### Density and volume per atom of crystals of space group P4/mmm that contain fluorine, calculated values

For 13 crystals of space group P4/mmm that contain fluorine, the density and volume per atom listed here were obtained from calculations with PBE, carried out in the unnamed code. It should be understood that the mean atomic mass follows from the formula and is not a calculated result. Volumes calculated with PBE are generally a little larger than measured values, so the resulting densities are slightly too low.

```
crystal	density (g/cm³)	mean atomic mass (u)	volume per atom (Å³)
ScTa3F	11.90	121.4	16.9
MgTiF4	3.79	24.7	10.8
TaF	11.93	100.0	13.9
YF5	2.98	30.6	17.1
Ta2F	11.93	127.0	17.7
Bi3F	10.41	161.5	25.8
KF	2.79	29.0	17.3
Tl2F	5.39	142.6	43.9
SiSeF2	3.98	36.3	15.2
HF	1.73	10.0	9.6
ZnCdF4	4.53	42.3	15.5
NbBiF	8.54	107.0	20.8
LiAlF4	2.29	18.3	13.3
```

The largest volume per atom in the table belongs to Tl2F (43.9 Å³). The smallest is that of HF (9.6 Å³). As a rule, the mean atomic mass and the volume per atom rise together in this table, although individual crystals may depart from this. The tendency does not hold for TaF and KF. With a mean atomic mass of 100.0 u, TaF lies above KF at 29.0 u, yet the volume per atom of TaF is smaller, with 13.9 Å³ against 17.3 Å³.